# Density of states near the Fermi level, formation energy and elastic constant C33 of crystals that contain zirconium

Using the unnamed code at the PBEsol level, the density of states near the Fermi level, formation energy and elastic constant C33 were computed for 10 crystals that contain zirconium, and the table below reports them.

```
crystal      structure  DOS within 0.2 eV of the Fermi level (states/eV per atom)  formation energy (eV/atom)  C33 (GPa)
ZrHf5            P-6m2                                                       0.82                     -0.0033        203
ZrZn4Sb2As2     P4/mmm                                                       0.29                     -0.1075        156
Zr3Al3Ag2Pd      P-62m                                                       0.52                     -0.4775        184
Zr2WSi2         P4/mbm                                                       0.33                     -0.8082        262
Zr2TaC2N          P3m1                                                       0.30                     -1.1289        475
Zr2TiMoN4         P3m1                                                       0.66                     -1.2392        637
ZrHf2WN4          P3m1                                                       0.41                     -1.3889        463
Zr2HfTaN4        P-6m2                                                       0.36                     -1.7116        568
ZrN          rock salt                                                       0.33                     -1.9325        597
SrZrTi2O6       P4/mmm                                                       0.48                     -2.8808        377
```

Across the table, crystals with a higher formation energy mostly have a lower elastic constant C33, although the link is not strict. A counterexample appears with Zr2TiMoN4 and SrZrTi2O6: with -1.2392 eV/atom against -2.8808 eV/atom, Zr2TiMoN4 has the higher formation energy, and still its elastic constant C33 is higher, at 637 GPa compared with 377 GPa. If the crystals that contain nitrogen are taken separately, their 5 values of elastic constant C33 average 548 GPa, whereas the others average 236 GPa.